Calculated minimum direct gap and electron affinity for films that contain arsenic

The minimum direct gap and electron affinity shown for these 7 films that contain arsenic come from PW91 calculations run in SIESTA. The geometries used here had been relaxed with PBEsol.

\begin{tabular}{lrrrr}
\hline
crystal & crystal structure & film & minimum direct gap (eV) & electron affinity (eV) \\
\hline
Ga3SbAs2(100) & C2 & 6.2 Å & 0.3 & 4.60 \\
InAs(110) & zinc blende & 6.5 Å & 1.0 & 4.42 \\
ZnSnSbAs(11-20) & R3m & 10.6 Å & 0.4 & 4.37 \\
CdGeAs2(110) & I-42d & 16.8 Å & 0.6 & 4.31 \\
Al2GaIn2As5(010) & Cm & 8.3 Å & 1.4 & 3.89 \\
GaIn2SbAs2(11-20) & P3m1 & 8.6 Å & 0.9 & 3.81 \\
AlGa2AsP2(11-20) & P3m1 & 3.9 Å & 2.1 & 3.57 \\
\hline
\end{tabular}

Of the crystals listed, AlGa2AsP2(11-20) has the largest minimum direct gap, at 2.1 eV, and Ga3SbAs2(100) the smallest, at 0.3 eV. The electron affinity mostly falls as the minimum direct gap rises across the table. One exception is InAs(110). It has a larger minimum direct gap than CdGeAs2(110), 1.0 eV against 0.6 eV, but a larger electron affinity, 4.42 eV against 4.31 eV. Crystals that contain antimony, 3 in number, average 0.5 eV in minimum direct gap. The remaining ones average 1.3 eV.